## Overview of single layers with calculated ionisation energy and band gap

The table lists the ionisation energy and band gap of 6 single layers, calculated with HSE06 in Quantum ESPRESSO. The crystal structures come from a prior relaxation with PBE+D3(BJ).

```
crystal	ionisation energy (eV)	band gap (eV)
ZrS2	7.1	1.91
HfS2	7.0	2.05
NiBr2	7.2	2.74
PtS2	7.1	2.76
CdI2	7.2	3.43
CdCl2	8.9	5.12
```

Of all entries, CdCl2 reaches the largest band gap (5.12 eV), while ZrS2 shows the smallest (1.91 eV). Ranking the crystals by band gap and by ionisation energy gives broadly similar orders, with a larger band gap usually meaning a higher ionisation energy. The tendency does not hold between HfS2 and ZrS2: the band gap is 2.05 eV for HfS2 and 1.91 eV for ZrS2, but the ionisation energy is 7.0 eV for HfS2 and 7.1 eV for ZrS2, so HfS2 has the lower ionisation energy. The 3 crystals that contain sulfur have a mean band gap of 2.24 eV, the others a mean of 3.76 eV.